## Calculated ionisation energy, electron affinity and minimum direct gap of films that contain silicon

For 10 films that contain silicon, the table gives the ionisation energy, electron affinity and minimum direct gap as we calculate them with LDA, using GPAW. These calculations start from structures that we relax beforehand with PBE.

| crystal | crystal structure | film | ionisation energy (eV) | electron affinity (eV) | minimum direct gap (eV) |
|---|---|---|---|---|---|
| SiGeO4(100) | Cmmm | 6.1 Å | 8.47 | 5.5 | 3.01 |
| SiO2(001) | P4_12_12 | 10.6 Å | 8.38 | 4.8 | 3.59 |
| HfSiO4(110) | I4_1/amd | 4.7 Å | 8.14 | 4.4 | 3.71 |
| Si2N2O(010) | Cmc2_1 | 11.1 Å | 6.66 | 3.6 | 3.15 |
| SiS2(110) | – | 10 Å, S at the surface | 6.55 | 4.2 | 2.41 |
| SiSe2(110) | I-42d | 6.3 Å | 6.30 | 4.5 | 1.79 |
| SiC(10-10) | wurtzite | 5.4 Å, H-capped | 5.12 | 1.7 | 3.46 |
| Si2GeC(11-20) | R3m | 3.4 Å | 4.93 | 4.4 | 0.90 |
| SiGe(110) | zinc blende | 5.9 Å, H-capped | 4.75 | 3.2 | 1.55 |
| SiSn(100) | Pmm2 | 14.9 Å, H-capped | 4.44 | 3.8 | 0.62 |

In most cases, a larger minimum direct gap goes with a higher ionisation energy. HfSiO4(110) and SiGeO4(100) go against this tendency: HfSiO4(110) has the larger minimum direct gap (3.71 eV against 3.01 eV), yet its ionisation energy is lower, 8.14 eV against 8.47 eV. Likewise, SiC(10-10) shows the larger minimum direct gap (3.46 eV, compared with 2.41 eV for SiS2(110)), while its ionisation energy is lower: 5.12 eV against 6.55 eV for SiS2(110).